**Crystals that contain gold: computed mean nearest-neighbour distance and density**

For 14 crystals that contain gold, the mean nearest-neighbour distance and density were computed with MACE-MPA-0 in MACE 0.3.16. The table shows them. For completeness: the mean atomic mass is derived from the formula alone.

```
crystal     structure  mean atomic mass (u)  mean nearest-neighbour distance (Å)  density (g/cm³)
MgScAu6         P-6m2                 156.4                                 2.93            14.28
Ag2Au7Sn3        P3m1                 162.6                                 2.90            13.66
TiAu          WC type                 122.4                                 2.86            11.77
Au2PdPt          P2/m                 173.9                                 2.85            17.35
BaInAuAs2        P3m1                 119.8                                 2.82             6.98
Ag4Au            Ccce                 125.7                                 2.77            10.25
AgAuPd4Sn4         Pm                 120.5                                 2.73             9.97
Al2AgAu           P-1                  89.7                                 2.64             8.61
Ti2CuAuSi4      P-4m2                  58.6                                 2.58             6.70
Zr4CuAuSe8      F-43m                  89.8                                 2.55             6.08
InAuS2           P3m1                  94.0                                 2.48             6.06
Sr2NbAuO6       Fm-3m                  56.1                                 2.19             6.60
AuAsO2           R-3m                  76.0                                 2.10             8.34
KLi2AuO2         Ama2                  47.0                                 2.05             5.00
```

On the whole, the mean nearest-neighbour distance is larger where the mean atomic mass is higher. Compare Au2PdPt with MgScAu6: mean atomic mass 173.9 u against 156.4 u, mean nearest-neighbour distance 2.85 Å against 2.93 Å. The mean atomic mass of Au2PdPt is higher, and still its mean nearest-neighbour distance is smaller.